For each of 10 iron vacancies, the table lists the outward shift of the neighbours and defect formation energy. These are computed values, obtained with PET-OMat-S as implemented in UPET 0.3.1.

<table>
<tr><th>crystal</th><th>crystal structure</th><th>defect</th><th>mean outward shift of neighbours (Å)</th><th>defect formation energy (eV)</th></tr>
<tr><td>FeN</td><td>I-4m2</td><td>Fe vacancy, +2.4% biaxial strain in the (001) plane, cell of 31 atoms</td><td>0.3</td><td>1.797</td></tr>
<tr><td>MnFe3</td><td>P-6m2</td><td>Fe vacancy (next to 12 Fe), cell of 35 atoms</td><td>0.0</td><td>2.032</td></tr>
<tr><td>Al2Fe</td><td>Fddd</td><td>Fe vacancy, cell of 47 atoms</td><td>0.0</td><td>1.748</td></tr>
<tr><td>SrFe2As2</td><td>I4/mmm</td><td>Fe vacancy, cell of 24 atoms</td><td>-0.2</td><td>0.243</td></tr>
<tr><td>Fe6AuPt</td><td>P4/mmm</td><td>Fe vacancy (next to 8 Fe and 4 Pt), cell of 31 atoms</td><td>0.0</td><td>1.445</td></tr>
<tr><td>FeSb3</td><td>Im-3</td><td>Fe vacancy, cell of 31 atoms</td><td>0.0</td><td>1.245</td></tr>
<tr><td>CaFe2As2</td><td>I4/mmm</td><td>Fe vacancy, cell of 24 atoms</td><td>-0.2</td><td>0.122</td></tr>
<tr><td>FeSbAs</td><td>Pmn2_1</td><td>Fe vacancy, cell of 23 atoms</td><td>0.0</td><td>1.415</td></tr>
<tr><td>FeNiB2</td><td>Amm2</td><td>Fe vacancy, cell of 23 atoms</td><td>0.0</td><td>1.668</td></tr>
<tr><td>Al5Fe3</td><td>P4/mmm</td><td>Fe vacancy (site 1 of 2), cell of 31 atoms</td><td>-0.1</td><td>0.715</td></tr>
</table>

Of the crystals in the table, the Fe vacancy in MnFe3 has the highest defect formation energy (2.032 eV) and the Fe vacancy in CaFe2As2 the lowest (0.122 eV). On the whole, a higher defect formation energy goes together with a larger outward shift of the neighbours in this table. The tendency does not hold for the Fe vacancy in MnFe3 and the Fe vacancy in FeN. With 2.032 eV against 1.797 eV, the Fe vacancy in MnFe3 has the higher defect formation energy, but with 0.0 Å against 0.3 Å, its outward shift of the neighbours is smaller. If we separate the 3 crystals that contain arsenic from the rest, their mean defect formation energy is 0.593 eV, against 1.521 eV for the rest. The defect energies refer to neutral defects, with atoms exchanged with the pure elements.